### Crystals of space group P4/mmm that contain copper: minimum optical phonon frequency, density of states near the Fermi level, maximum zone-centre phonon frequency without LO shift and volume per atom

The table below covers 15 crystals of space group P4/mmm that contain copper. The minimum optical phonon frequency, density of states near the Fermi level, maximum zone-centre phonon frequency without LO shift and volume per atom in it were calculated with LDA, using SIESTA.

| crystal | min. optical phonon at Γ (cm⁻¹) | DOS within 0.2 eV of the Fermi level (states/eV per atom) | max. phonon at Γ, no LO shift (cm⁻¹) | volume per atom (Å³) |
|---|---|---|---|---|
| CaCuO2 | 120.7 | 0.2 | 640.9 | 11.153 |
| NiCu2Ag | 135.3 | 0.5 | 267.8 | 11.998 |
| CuIr | 180.2 | 1.5 | 267.6 | 12.587 |
| ScHfCu2 | 117.8 | 1.1 | 235.0 | 15.682 |
| CuPbTe2 | -58.9 | 0.6 | 166.0 | 26.660 |
| Ta2CuW | 105.2 | 0.8 | 204.7 | 15.182 |
| TaCo2Cu | 154.3 | 0.2 | 287.9 | 11.540 |
| Al2CoCu | 168.4 | 0.5 | 382.5 | 11.633 |
| CuPbS2 | -122.4 | 0.5 | 321.5 | 19.615 |
| InCu2Au | 80.0 | 0.3 | 220.1 | 14.562 |
| CuW | 158.3 | 0.7 | 255.7 | 13.228 |
| Al2NiCu | 155.8 | 0.2 | 380.5 | 11.890 |
| TaCuIr2 | 107.5 | 0.2 | 225.8 | 13.840 |
| TaAl2Cu | 141.1 | 0.2 | 386.3 | 14.089 |
| AlCuPt2 | 97.7 | 0.2 | 272.9 | 13.311 |

- For volume per atom, the two ends are CuPbTe2 at 26.660 Å³ and CaCuO2 at 11.153 Å³.
- If you sort by minimum optical phonon frequency, the volume per atom mostly goes down, so a higher minimum optical phonon frequency tends to come with a smaller volume per atom.
- If you compare CuIr with CaCuO2, it goes against the trend. CuIr has the higher minimum optical phonon frequency (180.2 cm⁻¹ against 120.7 cm⁻¹), and still its volume per atom (12.587 Å³) is larger than that of CaCuO2 (11.153 Å³).
- Likewise for ScHfCu2 and AlCuPt2: ScHfCu2 comes with the higher minimum optical phonon frequency (117.8 cm⁻¹ versus 97.7 cm⁻¹), and still the volume per atom of ScHfCu2 is larger than that of AlCuPt2, 15.682 Å³ as opposed to 13.311 Å³.

Measured volumes are usually slightly larger than those from LDA, and measured densities slightly lower. If you see a minus sign in front of a phonon frequency here, read it as an imaginary frequency. That is the sign that this form of the structure is not stable.